Calculated density, mean nearest-neighbour distance and isotopically pure lattice thermal conductivity at 300 K of crystals of two elements

This table collects the calculated density, mean nearest-neighbour distance and isotopically pure lattice thermal conductivity at 300 K of 12 crystals of two elements. UPET serves for all calculations, which use PET-MAD-S 1.6+D3(BJ).

| crystal | structure | density (g/cm³) | mean nearest-neighbour distance (Å) | lattice thermal conductivity at 300 K, single isotopes (W/(m K)) |
|---|---|---|---|---|
| ZnTe | R-3m | 5.9 | 2.65 | 5.23 |
| SnSe2 | CdI2 type | 5.9 | 2.71 | 5.50 |
| MgTe | R-3m | 3.9 | 2.78 | 7.12 |
| SrF2 | fluorite | 4.3 | 2.50 | 9.84 |
| ZnO | rock salt | 7.1 | 2.12 | 13.64 |
| BeTe | P-3m1 | 4.9 | 2.46 | 18.89 |
| NaF | rock salt | 2.9 | 2.28 | 24.22 |
| SnO2 | rutile | 7.0 | 2.05 | 45.05 |
| BeS | P-3m1 | 2.2 | 2.08 | 59.84 |
| BeS | zinc blende | 2.4 | 2.10 | 193.30 |
| BeSe | zinc blende | 4.3 | 2.22 | 266.26 |
| SiC | zinc blende | 3.3 | 1.88 | 560.83 |

Of all entries, SiC shows the highest isotopically pure lattice thermal conductivity at 300 K, at 560.83 W/(m K), while ZnTe shows the lowest isotopically pure lattice thermal conductivity at 300 K, at 5.23 W/(m K). A higher isotopically pure lattice thermal conductivity at 300 K mostly goes with a smaller mean nearest-neighbour distance in this set. BeSe and SnO2 illustrate a departure: the isotopically pure lattice thermal conductivity at 300 K is 266.26 W/(m K) for BeSe and 45.05 W/(m K) for SnO2, but the mean nearest-neighbour distance of BeSe (2.22 Å) is larger than that of SnO2 (2.05 Å).